The table below lists the ionisation energy, electron affinity and band gap of 17 films with (010) faces, all calculated with PBE+D3 in CP2K 2026.2. Prior to the calculations reported here, each structure was relaxed with PBEsol.

| crystal | crystal structure | film | ionisation energy (eV) | electron affinity (eV) | band gap (eV) |
|---|---|---|---|---|---|
| BiF3(010) | Pnma | 7.2 Å | 8.544 | 4.1 | 4.423 |
| CsPbBr3(010) | Pnma | 4.5 Å | 6.263 | 2.4 | 3.836 |
| Si2N2O(010) | – | 8 Å, N at the surface | 6.567 | 3.5 | 3.034 |
| MgZnO2(010) | Cm | 8.2 Å | 5.759 | 3.7 | 2.054 |
| Zn2Cd2TeSe3(010) | Cm | 8.4 Å | 5.530 | 3.9 | 1.665 |
| SiGeO4(010) | Pc | 15.3 Å | 6.744 | 5.1 | 1.631 |
| SnO2(010) | Pbca | 9.7 Å | 8.239 | 6.7 | 1.564 |
| InAlN2(010) | Pna2_1 | 16.6 Å | 5.606 | 4.2 | 1.416 |
| SrCa3O4(010) | C2/m | 5.2 Å | 3.109 | 1.7 | 1.370 |
| ZnHg2Te2S(010) | Imm2 | 4.4 Å | 4.476 | 3.4 | 1.084 |
| Hg6Te5Se(010) | Cm | 6.8 Å | 4.850 | 4.1 | 0.780 |
| Si6As2N4O3(010) | – | 8 Å, As at the surface | 4.814 | 4.0 | 0.778 |
| Cd2SnO4(010) | Pbam | 10.0 Å | 5.949 | 5.2 | 0.723 |
| CdAs(010) | Pbca | 7.8 Å | 4.461 | 3.8 | 0.710 |
| Ge7C(010) | Cm | 3.8 Å | 4.996 | 4.3 | 0.663 |
| SiGe2Sn(010) | Fmm2 | 9.9 Å, H-capped | 4.549 | 3.9 | 0.604 |
| Si2As2O(010) | Cmc2_1 | 12.6 Å | 5.106 | 4.6 | 0.535 |

- Of all the entries, BiF3(010) reaches the largest band gap and Si2As2O(010) the smallest band gap, at 4.423 eV and 0.535 eV respectively.
- Where the band gap is larger, the ionisation energy is mostly higher too.
- For SrCa3O4(010) and Si2As2O(010) the tendency does not hold. With 1.370 eV, the band gap of SrCa3O4(010) is larger than the 0.535 eV of Si2As2O(010), yet its ionisation energy, 3.109 eV, is lower than 5.106 eV.
- In the comparison of ZnHg2Te2S(010) with Ge7C(010), the tendency is broken once more. Here ZnHg2Te2S(010) has the larger band gap of the two, at 1.084 eV against 0.663 eV, whereas its ionisation energy of 4.476 eV is lower than the 4.996 eV of Ge7C(010).
- The 3 crystals that contain arsenic have a mean band gap of 0.674 eV, the others one of 1.775 eV.